**Computed elastic constant C12, elastic constant C11 and shear modulus for crystals that contain platinum**

For 10 crystals that contain platinum I have computed the elastic constant C12, elastic constant C11 and shear modulus with MACE-MPA-0, using MACE. The results are collected in the table below. Unlike the other columns, the mean atomic mass requires no calculation of the kind described here, since it is fixed by the formula.

```
crystal                C12 (GPa)  C11 (GPa)  mean atomic mass (u)  shear modulus (GPa)
Co2Ni9Pt (P4/mmm)          176.4      313.5                    70                102.6
LuNiPtSi2 (I4mm)           120.2      191.8                    97                 41.8
RbPt2S3 (R-3m)              25.5       82.2                    95                 12.9
FeNi2Pt2 (R-3m)            167.9      331.7                   113                 65.3
Hf4NiPt3Ge4 (R3m)          127.4      248.8                   137                 56.7
FePt3 (Cu3Au type)         198.1      346.9                   160                 99.5
GdPt3 (Cu3Au type)         144.2      250.6                   186                 68.7
InCuPt2 (P4/mmm)           130.3      231.4                   142                 59.0
Al4CoNi2Pt (P4/mmm)        144.7      246.2                    60                 67.2
DyPtBi (half-Heusler)       64.6      150.0                   189                 35.8
```

The shear modulus ranges from 12.9 GPa for RbPt2S3 to 102.6 GPa for Co2Ni9Pt. I find that elastic constant C12 and shear modulus tend to rise together: where the elastic constant C12 is higher, the shear modulus is usually higher as well. A counterexample: FeNi2Pt2 (elastic constant C12 167.9 GPa, shear modulus 65.3 GPa) and GdPt3 (elastic constant C12 144.2 GPa, shear modulus 68.7 GPa). The elastic constant C12 of FeNi2Pt2 is higher, yet its shear modulus is lower.